**Results for crystals that contain magnesium: effective hole mass and formation energy**

This table covers 16 crystals that contain magnesium. Their effective hole mass and formation energy come from PBEsol calculations run in VASP 6.6.1.

```
crystal               hole mass (mₑ)  formation energy (eV/atom)
MgGeSbAs (P-4)                 0.102                     -0.1162
Mg2CdHg2Te5 (C222_1)           0.159                     -0.4524
Mg3Cd5Hg2Se8S2 (Pm)            0.174                     -0.6886
MgZnCd2TeSe3 (P1)              0.238                     -0.6718
MgZn4Se5 (R3m)                 0.263                     -0.7657
MgZnCd2Se4 (P3m1)              0.276                     -0.7297
MgZn5Se3S3 (Pm)                0.351                     -0.8068
Mg4Ta2Se9 (P-3c1)              0.369                     -0.8829
MgGaInSnN4 (Pm)                0.410                     -0.3565
Mg3CdTe4 (Pm)                  0.415                     -0.7091
MgCd2S3 (Pmn2_1)               0.608                     -0.8829
Mg3CdS4 (Cm)                   0.609                     -1.2199
Mg2PCl (P-6m2)                 0.622                     -0.9459
Mg4GaInAg2S8 (Amm2)            0.713                     -0.9438
MgSc2ZrO6 (P2_1/c)             0.996                     -3.3632
CaMgGaAgSe4 (I-4)              1.973                     -0.9188
```

CaMgGaAgSe4 has the largest effective hole mass, 1.973 mₑ, while MgGeSbAs has the smallest, 0.102 mₑ. Crystals with a higher formation energy mostly have a smaller effective hole mass.

Compare MgGaInSnN4 with MgZn4Se5: the formation energy is -0.3565 eV/atom against -0.7657 eV/atom, while the effective hole mass is 0.410 mₑ against 0.263 mₑ, so MgGaInSnN4 has the larger effective hole mass despite the higher formation energy. For the rest of the table the mean effective hole mass is 0.399 mₑ, compared with 1.032 mₑ for the 3 crystals that contain gallium.